For 10 crystals of space group Imm2 that contain tin, the formation energy, band gap and bulk modulus come from calculations with PBEsol in the unnamed code. The table collects them.

| crystal | formation energy (eV/atom) | band gap (eV) | bulk modulus (GPa) |
|---|---|---|---|
| Si2GeSnO8 | -2.16 | 2.6 | 236.45 |
| SiGeSn2O8 | -1.91 | 1.7 | 208.12 |
| Mg2Zn2SiSnO8 | -2.13 | 1.9 | 165.73 |
| Ge2SnC3 | 0.53 | 1.3 | 165.50 |
| Ag2Au6Sn | -0.05 | 0.0 | 142.22 |
| Ag4Au4Sn | -0.06 | 0.0 | 130.66 |
| Ag7AuSn | -0.04 | 0.0 | 115.78 |
| SnPb2C3 | 1.22 | 0.0 | 108.42 |
| Si2Ge3Sn | 0.04 | 0.2 | 70.15 |
| GeSn2Pb2 | 0.19 | 0.0 | 38.29 |

Of the crystals in the table, 3 contain oxygen. They average 2.1 eV in band gap. The remaining crystals average 0.2 eV. The band gap and the bulk modulus tend to rise together. A larger band gap usually comes with a higher bulk modulus. Compare Si2Ge3Sn with Ag2Au6Sn. The band gap is 0.2 eV for Si2Ge3Sn and 0.0 eV for Ag2Au6Sn. The bulk modulus is 70.15 GPa for Si2Ge3Sn and 142.22 GPa for Ag2Au6Sn, so it is lower for the crystal with the larger band gap. Measured band gaps are usually larger than those calculated with PBEsol.